Each of the 12 point defects in crystals that contain titanium below was calculated with PBEsol in Quantum ESPRESSO 7.5, and the table gives the resulting density of states near the Fermi level, distance to the site's neighbours and change in volume per atom.

```
crystal  crystal structure                      defect  DOS within 0.4 eV of the Fermi level (states/eV per atom)  mean distance to neighbours (Å)  change in volume (%)
TiSi                  Cmmm                      25% Nb                                                       0.59                            2.749                 2.463
Ti2AlCu               Cmmm                    12.5% Zr                                                       0.92                            2.822                 2.656
TiTaN2                 P-6                    16.7% Bi                                                       0.40                            2.428                 2.805
Ti3CN2               P-3m1                    16.7% Mo                                                       0.36                            2.161                 0.743
TiPd2               I4/mmm  Zr-doped, cell of 27 atoms                                                       0.64                            2.903                 1.411
ScTiN2                P3m1                     16.7% S                                                       0.32                            2.534                 8.832
Ti2AlN            P6_3/mmc                      25% Zn                                                       0.45                            2.874                -0.294
TiAu4                 I4/m                       25% V                                                       0.56                            2.842                -0.249
Ti2CO                 R-3m                      25% Hf                                                       0.37                            2.236                 5.899
TiMoN2                 P-6                    16.7% Hf                                                       0.19                            2.152                 2.083
Ti6P5C                P2/m                       20% O                                                       0.57                            2.249                -6.820
TiN              rock salt                      25% Zr                                                       0.41                            2.157                 7.980
```

Crystals with a larger distance to the site's neighbours mostly have a higher density of states near the Fermi level as well, though not in every case. This does not hold for ScTiN2 with 16.7% S against TiN with 25% Zr. With 2.534 Å its distance to the site's neighbours is larger than the 2.157 Å of TiN with 25% Zr, but its density of states near the Fermi level is lower: 0.32 states/eV per atom compared with 0.41 states/eV per atom. Split by whether they contain carbon, the crystals give mean distances to the site's neighbours of 2.215 Å (the 3 that do) and 2.607 Å (the rest).